Crystals of space group Amm2: minimum direct gaps

For 13 crystals of space group Amm2, the table gives the minimum direct gaps as calculated with HSE06@PBE in GPAW. A relaxation with PBEsol provides the crystal structures for these calculations. The mean atomic mass is not a calculated result. It follows from the formula.

| crystal | minimum direct gap (eV) | mean atomic mass (u) |
|---|---|---|
| Al2GaInSb4 | 0.8 | 91 |
| CsRbAu2O4 | 3.7 | 85 |
| Ag5PS4I2 | 2.4 | 79 |
| NbInPb2O6 | 4.0 | 72 |
| Mg7PbTe2Se6 | 2.6 | 69 |
| TaGe2BiO6 | 3.9 | 63 |
| BaZr2SnO6 | 4.5 | 53 |
| MgZn2CdS4 | 3.0 | 49 |
| RbNbO3 | 4.8 | 45 |
| KNbO3 | 4.6 | 36 |
| NaNbO3 | 4.8 | 33 |
| LiNbO3 | 5.2 | 30 |
| AlGaB2N4 | 4.6 | 22 |

Of all crystals in the table, LiNbO3 has the largest minimum direct gap (5.2 eV) and Al2GaInSb4 the smallest (0.8 eV). Crystals with a larger minimum direct gap mostly have a lower mean atomic mass. The tendency does not hold for NbInPb2O6 and MgZn2CdS4. With 4.0 eV against 3.0 eV, NbInPb2O6 has the larger minimum direct gap, yet its mean atomic mass (72 u) is higher than that of MgZn2CdS4 (49 u). CsRbAu2O4 and Mg7PbTe2Se6 likewise go against it. With 3.7 eV, CsRbAu2O4 has a larger minimum direct gap than Mg7PbTe2Se6 with 2.6 eV, yet the mean atomic mass of CsRbAu2O4 (85 u) is higher than that of Mg7PbTe2Se6 (69 u). The series LiNbO3 5.2 eV, NaNbO3 4.8 eV, KNbO3 4.6 eV, RbNbO3 4.8 eV replaces one element by the next one down its group, yet the minimum direct gap follows no steady trend. A mean minimum direct gap of 4.4 eV holds for the 8 crystals that contain oxygen, against 2.7 eV for the remaining ones. Whether all of these crystals can be made remains open, since calculations of this kind do not show it. Some exist only on paper.